For each of 9 point defects in crystals that contain gallium the table gives distance to the site's neighbours, change in volume per atom and maximum gap near the Fermi level from PBEsol calculations run in GPAW.

```
crystal      crystal structure                      defect  mean distance to neighbours (Å)  change in volume (%)  max. gap near the Fermi level (eV)
Al2Ga2SbAs3              P-4m2  Ge-doped, cell of 32 atoms                           2.4843                -1.291                               0.554
Ga2CdSe4                   I-4  Ag-doped, cell of 35 atoms                           2.5784                -0.564                               1.227
AlGa3Sb2As2              P-4m2                    8.33% Zn                           2.4607                -0.396                               0.346
Al2GaAs3                  P3m1   S-doped, cell of 24 atoms                           2.4709                -0.291                               0.727
Ga3AlAs4                  Pmm2                    16.7% Si                           2.4102                -0.003                               0.604
MgGa2SnAs4               I-42m  Cd-doped, cell of 40 atoms                           2.6097                 0.792                               0.324
AlGa2As3                P6_3mc  Cd-doped, cell of 36 atoms                           2.5814                 0.831                               0.457
Al3Ga4As7                  R3m  Pb-doped, cell of 42 atoms                           2.7312                 2.116                               0.413
AlGa4As5                   I-4  Sn-doped, cell of 40 atoms                           2.6233                 2.146                               0.432
```

Pb-doped Al3Ga4As7 has the largest distance to the site's neighbours in the table (2.7312 Å), and Ga3AlAs4 with 16.7% Si has the smallest distance to the site's neighbours (2.4102 Å). Crystals with a larger distance to the site's neighbours tend to have a larger change in volume per atom. The tendency fails for Ge-doped Al2Ga2SbAs3 compared with Ga3AlAs4 with 16.7% Si. Its distance to the site's neighbours is larger (2.4843 Å against 2.4102 Å), but its change in volume per atom is smaller (-1.291 % against -0.003 %).